Crystals of two elements: bulk modulus, elastic constant C11, mean nearest-neighbour distance and elastic constant C44

For each of 16 crystals of two elements, the table gives bulk modulus, elastic constant C11, mean nearest-neighbour distance and elastic constant C44. Values are results of SevenNet-l3i5 calculations carried out with SevenNet.

```
crystal    structure  bulk modulus (GPa)  C11 (GPa)  mean nearest-neighbour distance (Å)  C44 (GPa)
FeIr3     Cu3Au type              286.15      406.7                               2.6931      187.6
AlN         wurtzite              197.78      366.0                               1.9010      109.9
HfO2        fluorite              252.12      542.7                               2.1979       68.2
HfC      zinc blende              155.88      192.1                               2.1836       54.8
CoSi2       fluorite              181.95      202.6                               2.3238       54.3
MnB2          P6/mmm              215.91      461.9                               1.9031       45.7
ZnF2          rutile               97.35      110.7                               2.0649       30.9
InP        rock salt               75.30      123.9                               2.7703       21.1
AlSb     zinc blende               46.09       61.8                               2.7008       20.2
CdSe     zinc blende               44.59       55.4                               2.6890       19.6
Mg2Pt         P6_222               77.22      111.1                               2.7403       13.7
InSb       rock salt               48.95       93.0                               3.0717        7.6
La3Pd2           R-3               44.03       51.5                               3.0082        4.5
GePb        wurtzite               33.47       39.7                               2.7865        4.4
SnO2        fluorite              186.13      448.6                               2.2270        3.5
TaNb       CsCl type              184.84      230.6                               2.8764        3.3
```

HfO2 has the highest elastic constant C11 in this set (542.7 GPa). The lowest value is that of GePb (39.7 GPa). There is a tendency for the bulk modulus to be higher in crystals whose elastic constant C11 is higher, with some exceptions. A counterexample is MnB2 against FeIr3: its elastic constant C11 is higher (461.9 GPa against 406.7 GPa), but its bulk modulus of 215.91 GPa is lower than the 286.15 GPa of FeIr3.